Here you find 11 films that contain oxygen, each with its mean nearest-neighbour distance and surface energy. These numbers come from MACE-MPA-0 calculations run in MACE 0.3.16.

| crystal | crystal structure | film | mean nearest-neighbour distance (Å) | surface energy (J/m²) |
|---|---|---|---|---|
| HfTa2O6(11-20) | P-3m1 | 7.2 Å | 1.985 | 0.359 |
| AlInCu2O4(10-10) | P-3m1 | 10.6 Å | 1.903 | 0.435 |
| CuO(101) | P4_2/mmc | 7.7 Å | 1.880 | 0.525 |
| TiIrO4(010) | Cmmm | 9.7 Å | 1.954 | 0.604 |
| Li2TaSbO6(11-20) | R-3 | 5.2 Å | 1.932 | 0.851 |
| MgSiO3(100) | C2/m | 20.8 Å | 1.786 | 0.860 |
| Sr2HfTiO6(100) | I4/m | 8.5 Å | 2.063 | 1.072 |
| BaSrHf2O6(100) | I-42m | 8.7 Å | 2.145 | 1.196 |
| MgZnO2(10-10) | R-3m | 4.3 Å | 1.924 | 1.772 |
| Si2N2O(110) | Cmc2_1 | 14.1 Å | 1.666 | 1.798 |
| MgO(110) | rock salt | 22.3 Å | 2.092 | 1.960 |

BaSrHf2O6(100) has the largest mean nearest-neighbour distance of all entries (2.145 Å), while Si2N2O(110) has the smallest (1.666 Å). For these crystals, the surface energy and the mean nearest-neighbour distance appear to be unrelated.